Maximum shift of a host atom and outward shift of the neighbours: calculated values for carbon vacancies

This table gives calculated values of the maximum shift of a host atom and outward shift of the neighbours for 7 carbon vacancies, obtained with r2SCAN in the unnamed plane-wave code.

| crystal | crystal structure | defect | max. shift of a host atom (Å) | mean outward shift of neighbours (Å) |
|---|---|---|---|---|
| Si4GeC | P3m1 | C vacancy, cell of 23 atoms | 1.342 | -1.342 |
| SiC4 | R-3m | C vacancy (site 4 of 4), cell of 69 atoms | 0.294 | 0.263 |
| TiTaC | Imma | C vacancy (next to 2 Ta and 4 Ti), cell of 23 atoms | 0.129 | 0.008 |
| C | diamond | C vacancy, cell of 53 atoms | 0.123 | 0.123 |
| TiSiC2 | R3m | C vacancy (site 7 of 8), cell of 47 atoms | 0.112 | -0.028 |
| Ti3VSi2C2 | P3m1 | C vacancy (next to 3 Ti and 3 V), cell of 31 atoms | 0.079 | 0.046 |
| Ti3Ta3Al2C4 | P-3m1 | C vacancy (site 1 of 2), cell of 47 atoms | 0.060 | 0.053 |

Knowing the outward shift of the neighbours of a crystal in this table does not allow a useful estimate of its maximum shift of a host atom. The maximum shift of a host atom ranges from 0.060 Å for the C vacancy in Ti3Ta3Al2C4 to 1.342 Å for the C vacancy in Si4GeC.